Crystals that contain lithium: maximum atomic spin moments

VASP calculations with r2SCAN gave the maximum atomic spin moments of the 9 crystals that contain lithium in the table. Relaxation of the structures had been done earlier, with PBE+U. The mean atomic mass follows directly from each formula and is not an output of the calculations.

| crystal | mean atomic mass (u) | max. spin moment of an atom (μB) |
|---|---|---|
| Li4MnO4 (Cmcm) | 16.3 | 2.72 |
| Li3VF7 (R3m) | 18.6 | 0.97 |
| Li3FeP2O8 (P2_1/m) | 19.0 | 4.17 |
| NaLiCr2O4 (P2) | 24.7 | 2.86 |
| Li2TiNi2O5 (C2) | 25.9 | 1.63 |
| LiCo2F6 (P4_2nm) | 26.5 | 3.14 |
| Li4CrTlO4 (Fmm2) | 34.8 | 2.87 |
| LiMn4TlO10 (Pm) | 36.9 | 3.62 |
| Sr3LiVO6 (R-3c) | 37.9 | 0.00 |

No pattern connecting mean atomic mass and maximum atomic spin moment emerges from this table. The largest maximum atomic spin moment belongs to Li3FeP2O8, at 4.17 μB, and the smallest maximum atomic spin moment to Sr3LiVO6, at 0.00 μB.